Computed maximum atomic spin moment, distance to the site's neighbours and change in volume per atom for a set of point defects in crystals that contain nitrogen

The table below lists the maximum atomic spin moment, distance to the site's neighbours and change in volume per atom of 15 point defects in crystals that contain nitrogen. All values were calculated with PBEsol in Quantum ESPRESSO.

```
crystal   crystal structure                                        defect  max. spin moment of an atom (μB)  mean distance to neighbours (Å)  change in volume (%)
Ti3CrN4               Pm-3m                                      12.5% Cl                             2.276                             2.34                   8.4
Al5GaN6                P31m                                        20% Cd                             0.161                             2.22                   7.5
InAlN2                  R3m                    Pb-doped, cell of 28 atoms                             0.152                             2.31                   4.0
Al2B3N5                 R3m                    Pb-doped, cell of 40 atoms                             0.203                             2.13                   3.4
ScAl7N8                  Cm                                      7.14% Hg                             0.188                             2.22                   3.2
CrN               rock salt                    Zr-doped, cell of 32 atoms                             1.784                             2.15                   3.1
AlBN2                Pmc2_1                                      12.5% Hg                             0.164                             2.13                   2.9
HfCr3N4               Pm-3m                    Zr-doped, cell of 32 atoms                             2.312                             2.22                   1.8
Si5GeN8                  Pm                                       6.25% C                             0.366                             1.81                   1.5
Hf3Ge3N8                 R3                     C-doped, cell of 28 atoms                             0.479                             2.02                   1.5
Si3N4                P6_3/m                                       6.25% C                             0.362                             1.82                   1.4
Ba2ZnN2                Immm  10% C, −1% biaxial strain in the (100) plane                             0.296                             1.84                   0.1
ScN             zinc blende                                       3.7% Mg                             0.065                             2.14                  −0.1
LiCSN                P6_3mc                                         25% O                             0.153                             1.22                  −1.4
InN               rock salt                                       12.5% V                             1.613                             2.22                  −3.0
```

In this table, maximum atomic spin moment and distance to the site's neighbours are not related in any clear way. The largest maximum atomic spin moment in the table is found for Zr-doped HfCr3N4 (2.312 μB), and the smallest maximum atomic spin moment for ScN with 3.7% Mg (0.065 μB).

If only the 3 crystals that contain chromium are considered, a mean maximum atomic spin moment of 2.124 μB is obtained, compared with 0.350 μB for the remaining crystals. Clearly different values of distance to the site's neighbours are obtained for Pb-doped InAlN2 (2.31 Å) and LiCSN with 25% O (1.22 Å), even though their maximum atomic spin moment is nearly the same (0.152 μB and 0.153 μB).